Density, volume per atom and band gap for a set of crystals that contain strontium

We computed the density, volume per atom and band gap of 6 crystals that contain strontium with TPSS in VASP. The values are listed below. Unlike the other columns, the mean atomic mass does not come from the calculations but simply from the formula.

| crystal | structure | density (g/cm³) | volume per atom (Å³) | mean atomic mass (u) | band gap (eV) |
|---|---|---|---|---|---|
| SrS | rock salt | 3.583 | 27.73 | 59.8 | 2.6 |
| SrSe | rock salt | 4.446 | 31.11 | 83.3 | 2.3 |
| SrTe | rock salt | 4.718 | 37.88 | 107.6 | 1.8 |
| SrO | rock salt | 4.947 | 17.39 | 51.8 | 3.4 |
| SrMg2Bi2 | P-3m1 | 5.688 | 32.36 | 110.8 | 0.6 |
| SrCd2As2 | P-3m1 | 5.869 | 26.16 | 92.5 | 0.2 |

In most cases, a larger band gap goes together with a lower mean atomic mass. SrTe is an exception to this trend: its band gap is larger than that of SrCd2As2 (1.8 eV against 0.2 eV), yet its mean atomic mass is higher (107.6 u against 92.5 u). The largest band gap in the table belongs to SrO, with 3.4 eV, and the smallest band gap to SrCd2As2, with 0.2 eV.